**Comparison of minimum direct gaps across crystals of space group P3m1**

For 11 crystals of space group P3m1, the minimum direct gaps were calculated with r2SCAN, using Quantum ESPRESSO, and the results are collected in the following table. All structures used here had been relaxed beforehand, with PBE. It should be kept in mind that the mean atomic mass depends only on the formula and is not a computed result.

| crystal | minimum direct gap (eV) | mean atomic mass (u) |
|---|---|---|
| CdHgS2 | 0.4 | 94.28 |
| MgZn2CdO4 | 0.8 | 41.43 |
| ZnSiN2 | 0.8 | 30.37 |
| B2PN | 0.9 | 16.65 |
| ScAl2BP4 | 1.0 | 29.20 |
| Zn3HgS4 | 1.1 | 65.62 |
| HfSi5C6 | 1.4 | 32.58 |
| CdZnS2 | 1.7 | 60.48 |
| ZnBeO2 | 2.7 | 26.60 |
| SiC2 | 2.8 | 17.37 |
| CsScWMoO8 | 4.2 | 48.80 |

The minimum direct gap ranges from 0.4 eV for CdHgS2 to 4.2 eV for CsScWMoO8. When the minimum direct gap is compared with the mean atomic mass, no consistent pattern is found for these crystals. If the crystals that contain oxygen are taken separately, 3 in number, their mean minimum direct gap is found to be 2.6 eV, compared with 1.3 eV for the remainder.